**Computed volume per atom and net spin moment per atom of selected crystals that contain cobalt**

Calculated values of volume per atom and net spin moment per atom for 8 crystals that contain cobalt follow. Method: PBE. Program: VASP. Unlike the other columns, the mean atomic mass follows directly from the formula.

```
crystal,structure,mean atomic mass (u),volume per atom (Å³),net moment per atom (μB)
CaCo2B2,Fddd,35.9,12.2,0.0
CoF2,P4_2/mnm,32.3,12.0,0.0
Cr6Co6B,Fd-3m,52.0,10.8,0.0
TiV2Co6Ni3,R-3m,56.6,11.2,0.3
YIn2Co9,P4/mbm,70.7,13.7,1.0
Co21AuPd6,P4/mmm,74.0,12.2,1.4
Mn3Co9Si,P6_3/mmc,55.6,11.5,1.5
Mn2Co3Ge,P6_3/mmc,59.9,12.7,1.9
```

The mean atomic mass of TiV2Co6Ni3 and of Mn3Co9Si is almost equal, 56.6 u against 55.6 u. The net spin moment per atom is not: 0.3 μB against 1.5 μB. Where the mean atomic mass is higher, the net spin moment per atom is usually larger too. YIn2Co9 has a higher mean atomic mass than Mn3Co9Si (70.7 u against 55.6 u). Its net spin moment per atom is nevertheless smaller: 1.0 μB against 1.5 μB.